Band gap, elastic constant C44 and bulk modulus of crystals of space group R-3m that contain nitrogen

Below, band gap, elastic constant C44 and bulk modulus for 14 crystals of space group R-3m that contain nitrogen. All of it was calculated in the unnamed code at the PBE level.

| crystal | band gap (eV) | C44 (GPa) | bulk modulus (GPa) |
|---|---|---|---|
| TiTaN2 | 0.00 | 207.7 | 297.11 |
| Ti2Nb3N5 | 0.00 | 200.7 | 294.90 |
| Zr3Hf2N5 | 0.00 | 184.0 | 254.28 |
| Nb5C2N3 | 0.00 | 172.8 | 293.86 |
| YSc4N5 | 0.00 | 139.2 | 187.85 |
| Sc4AlN5 | 0.19 | 138.0 | 205.85 |
| InAlN2 | 1.69 | 110.7 | 198.27 |
| Sc4InN5 | 0.50 | 109.1 | 191.41 |
| LaY4N5 | 0.21 | 104.0 | 149.95 |
| Y2ScInN4 | 0.86 | 83.5 | 166.55 |
| Zr3Ge3N8 | 0.00 | 82.9 | 188.61 |
| Y2ScGaN4 | 0.63 | 73.2 | 172.17 |
| In2CN | 0.00 | 67.7 | 137.48 |
| GeSnN2 | 0.00 | 54.0 | 140.17 |

TiTaN2 has the highest elastic constant C44 in the table, 207.7 GPa, while GeSnN2 has the lowest, 54.0 GPa. A higher elastic constant C44 usually comes with a higher bulk modulus here, with some exceptions.

The trend fails for YSc4N5 and InAlN2. YSc4N5 leads in elastic constant C44, 139.2 GPa to 110.7 GPa, and yet its bulk modulus of 187.85 GPa is lower than the 198.27 GPa of InAlN2. A further case that does not fit is LaY4N5 against Zr3Ge3N8. Here LaY4N5 has the higher elastic constant C44, 104.0 GPa to 82.9 GPa, but its bulk modulus is lower, 149.95 GPa to 188.61 GPa.